Crystals that contain tantalum: elastic constant C33, elastic constant C44, longitudinal speed of sound and bulk modulus

For 17 crystals that contain tantalum I calculated the elastic constant C33, elastic constant C44, longitudinal speed of sound and bulk modulus with r2SCAN, running the calculations in VASP 6.6.1. The table lists the results.

```
crystal	structure	C33 (GPa)	C44 (GPa)	longitudinal speed of sound (km/s)	bulk modulus (GPa)
Ta2N	P-31m	502.5	172.4	5.7	301.70
TaW2N3	R32	769.6	163.6	6.5	395.17
TaAlFe2	Heusler	453.3	162.6	6.6	239.81
TaPt	P4/mmm	460.7	160.0	4.7	267.62
ZrTaCN	P4/mmm	575.0	155.1	7.2	295.67
TaMoN2	P-6m2	747.9	154.7	7.2	358.00
Ta2NbP3	P-3m1	254.4	136.6	5.7	183.35
Ba2TaAlO6	P4/mmm	240.9	133.0	6.7	174.30
TaPd	P4/mmm	358.0	119.6	4.7	223.11
TaAl3	I4/mmm	302.0	117.1	6.5	143.64
TaPbNO2	P4/mmm	406.1	106.1	5.9	217.48
TaS	I4_1md	296.7	103.6	5.5	209.95
Ta2Co	I4/mcm	398.4	80.7	4.8	236.19
HfTaGe2	P4/mmm	345.8	40.6	4.6	143.34
TaNbSi2	P4/mmm	383.8	39.5	5.7	162.41
TaSe4	P4/mcc	145.2	29.2	3.9	56.32
TiTaSi2	P4/mmm	336.4	26.7	5.6	143.63
```

The elastic constant C33 is highest for TaW2N3, at 769.6 GPa, and lowest for TaSe4, at 145.2 GPa. Crystals with a higher bulk modulus mostly have a higher elastic constant C33 as well. Against this tendency, the elastic constant C33 of Ta2NbP3 (254.4 GPa) is lower than that of HfTaGe2 (345.8 GPa), although Ta2NbP3 has a higher bulk modulus (183.35 GPa against 143.34 GPa). I see the same kind of exception for Ba2TaAlO6 and TiTaSi2. With 174.30 GPa, Ba2TaAlO6 has a higher bulk modulus than TiTaSi2 with 143.63 GPa, but its elastic constant C33 of 240.9 GPa is lower than the 336.4 GPa of TiTaSi2. The 5 crystals that contain nitrogen have a mean elastic constant C33 of 600.2 GPa, the others one of 331.3 GPa. Not every crystal here is known to be makeable. The calculations do not settle this, and some of the structures exist only on paper.